## A table of electron affinity and minimum direct gap for films that contain cadmium

The table lists the electron affinity and minimum direct gap of 17 films that contain cadmium, calculated with r2SCAN in VASP 6.6.1. The calculations rest on structures relaxed earlier with PBEsol.

```
crystal           crystal structure                     film  electron affinity (eV)  minimum direct gap (eV)
CaCdTe2(110)                      –   9 Å, Cd at the surface                     5.2                    0.616
ZnCdO2(11-20)                     –   8 Å, Cd at the surface                     4.8                    1.099
CdCu2SiTe4(100)               I-42m                   15.2 Å                     4.7                    0.896
Zn3CdO4(11-20)                 P3m1                    6.6 Å                     4.7                    1.487
Cd2As2SeO6(110)                   –  11 Å, Se at the surface                     4.6                    2.090
CdGeAs2(110)                  I-42d                    8.4 Å                     4.4                    0.981
CdSe(110)               zinc blende                   12.9 Å                     4.4                    1.607
Cd2AsCl(11-20)                 P3m1                    8.9 Å                     4.3                    1.016
Cd5SeS4(11-20)                  R3m                    8.3 Å                     4.1                    2.052
Zn2CdHgS4(010)                   Cm                    9.9 Å                     4.1                    2.030
CdS(11-20)                 wurtzite                    8.3 Å                     4.0                    2.342
CdPbSe2(100)                 Pmn2_1                    4.0 Å                     4.0                    1.348
Cd2BiAs(010)                      –   8 Å, Bi at the surface                     3.7                    0.604
CaCd2As2(11-20)               P-3m1                    8.7 Å                     3.6                    0.826
Cd5TeSe2S2(100)                Imm2                    4.3 Å                     3.6                    2.413
MgZn2Cd2Te5(010)               Imm2                    8.9 Å                     3.4                    2.161
SrCd2Sb2(11-20)               P-3m1                    9.4 Å                     3.1                    0.991
```

At the top of the electron affinity scale stands CaCdTe2(110) with 5.2 eV, at the bottom SrCd2Sb2(11-20) with 3.1 eV. Ranked by electron affinity, the crystals show no orderly sequence in minimum direct gap. Splitting the table into the 3 crystals that contain oxygen and the rest gives a mean electron affinity of 4.7 eV for the first group and 4.0 eV for the second.